The table lists 8 crystals that contain gold with their elastic constant C44, shear modulus and minimum optical phonon frequency. All values were calculated with PET-OMat-S in UPET 0.3.1.

| crystal | structure | C44 (GPa) | shear modulus (GPa) | min. optical phonon at Γ (cm⁻¹) |
|---|---|---|---|---|
| InAuTe2 | R3m | 7 | 11 | 27.66 |
| GaIn2AuSb4 | R3m | 9 | 12 | 20.97 |
| In2NiAgAu | P3m1 | 31 | 19 | 55.64 |
| InNiAu2 | P4/mmm | 39 | 28 | 51.71 |
| Au5Pd3 | P4mm | 45 | 26 | 33.43 |
| Al2NiAu | P3m1 | 49 | 33 | 77.83 |
| TiCu2Au | P4/mmm | 74 | 35 | 120.96 |
| Al3AuRu2 | P4/mmm | 76 | 87 | 72.31 |

In general, a higher shear modulus goes with a higher minimum optical phonon frequency. GaIn2AuSb4 and InAuTe2 go against this. GaIn2AuSb4 has a higher shear modulus (12 GPa against 11 GPa), yet its minimum optical phonon frequency is lower (20.97 cm⁻¹ against 27.66 cm⁻¹). The minimum optical phonon frequency is highest for TiCu2Au (120.96 cm⁻¹) and lowest for GaIn2AuSb4 (20.97 cm⁻¹).